Calculated density of states at the Fermi level, density and mean nearest-neighbour distance for crystals that contain titanium

PBEsol calculations in Quantum ESPRESSO 7.5 supply the density of states at the Fermi level, density and mean nearest-neighbour distance for the 9 crystals that contain titanium of this table. Unlike the other columns, the mean atomic mass follows directly from the formula.

| crystal | structure | DOS at the Fermi level (states/eV per atom) | mean atomic mass (u) | density (g/cm³) | mean nearest-neighbour distance (Å) |
|---|---|---|---|---|---|
| TiTa | P3m1 | 1.5 | 114.41 | 10.91 | 2.870 |
| TiTa | CsCl type | 2.1 | 114.41 | 11.26 | 2.799 |
| Hf3Ti3Al2Au | Amm2 | 0.9 | 103.33 | 9.31 | 2.753 |
| ZrTiGe2 | P-6m2 | 0.9 | 71.09 | 6.78 | 2.751 |
| TiCu | P4/nmm | 0.6 | 55.71 | 6.71 | 2.563 |
| TiCoCu2 | P4mm | 0.5 | 58.47 | 8.05 | 2.448 |
| LaTiO3 | P3m1 | 0.5 | 46.95 | 6.05 | 2.148 |
| Sr2TiRuO6 | I4/m | 0.2 | 42.02 | 5.92 | 2.092 |
| LiTiO2 | R-3m | 0.4 | 21.70 | 4.08 | 2.054 |

At 2.1 states/eV per atom, the density of states at the Fermi level of TiTa (CsCl type) is the highest in the table. That of Sr2TiRuO6, at 0.2 states/eV per atom, is the lowest. A higher density of states at the Fermi level mostly goes with a larger mean nearest-neighbour distance. TiTa (CsCl type) runs against this: its density of states at the Fermi level is higher than that of TiTa (P3m1) (2.1 states/eV per atom against 1.5 states/eV per atom), yet its mean nearest-neighbour distance is smaller (2.799 Å against 2.870 Å).